# Table of formation energy, density and band gap for crystals that contain selenium

This table collects calculated formation energy, density and band gap for 14 crystals that contain selenium, obtained with r2SCAN in VASP.

```
crystal,structure,formation energy (eV/atom),density (g/cm³),band gap (eV)
Hf2Sn2SeS7,Cm,-1.08,5.2,0.60
Mg2Ge2Te3Se2S,Cm,-0.44,4.8,0.34
SrSe2,I4/mmm,-1.46,4.4,0.97
SnSe2O6,Pa-3,-1.17,4.4,3.67
ZnCd3Se4,Amm2,-0.76,5.5,1.08
CsLuSeS,P2_1/m,-2.02,5.9,2.20
ZrSe2,Pca2_1,-1.43,5.9,0.92
In3AgSe2N2,P-4m2,-0.22,6.3,0.00
Mg3PbSe4,Pm-3m,-1.14,5.3,0.00
Cs2Se,Pnma,-1.28,4.2,2.42
Sn6Te5Se,P2/m,-0.28,6.3,0.00
PtSe,P4_2/m,-0.38,11.5,0.25
CdWSe4,Pnc2,-0.25,7.2,0.00
ZnCu2PbSe4,I-4,-0.42,6.2,0.00
```

The highest formation energy in the table belongs to In3AgSe2N2 (-0.22 eV/atom), the lowest to CsLuSeS (-2.02 eV/atom). As a tendency, formation energy and band gap move in opposite directions across these crystals. Mg2Ge2Te3Se2S has a higher formation energy than Mg3PbSe4 (-0.44 eV/atom against -1.14 eV/atom), yet its band gap is larger: 0.34 eV against 0.00 eV.

Whether each of these crystals can be made is not shown by calculations of this kind. Some of them exist only on paper.